Density of states near the Fermi level and mean nearest-neighbour distance of crystals that contain niobium

The density of states near the Fermi level and mean nearest-neighbour distance shown for these 15 crystals that contain niobium come from WC calculations run in SIESTA.

\begin{tabular}{lrrr}
\hline
crystal & structure & DOS within 0.2 eV of the Fermi level (states/eV per atom) & mean nearest-neighbour distance (Å) \\
\hline
Nb4As2O & P-6m2 & 0.35 & 2.3104 \\
NbPb2BiO6 & P4/mmm & 0.19 & 2.2326 \\
NbReB & Fmmm & 0.67 & 2.3772 \\
TiNbPb2O6 & P4/mmm & 0.24 & 2.1371 \\
Ta3Nb & Cmmm & 1.42 & 2.8420 \\
Sr2TiNbO6 & P4/mmm & 0.21 & 2.1256 \\
NbO2 & I4\_1/amd & 0.24 & 2.0059 \\
TiNbB4 & P6/mmm & 0.24 & 1.9830 \\
ZrNbPd2Si4 & Pm & 0.38 & 2.5138 \\
Nb2WMo & Pmm2 & 0.59 & 2.7560 \\
NbMoSi4 & Cmmm & 0.28 & 2.6470 \\
NbH2 & fluorite & 0.32 & 1.9618 \\
Nb5C2N3 & P-6m2 & 0.44 & 2.2275 \\
NbMo3 & Cmmm & 0.51 & 2.7130 \\
TaNb2 & cubic Laves & 0.75 & 2.8388 \\
\hline
\end{tabular}

The density of states near the Fermi level and the mean nearest-neighbour distance mostly rise together across the table. One exception is NbH2. It has a higher density of states near the Fermi level than NbPb2BiO6, 0.32 states/eV per atom against 0.19 states/eV per atom, but a smaller mean nearest-neighbour distance, 1.9618 Å against 2.2326 Å. Ta3Nb has the largest mean nearest-neighbour distance in the table (2.8420 Å). The smallest belongs to NbH2 (1.9618 Å).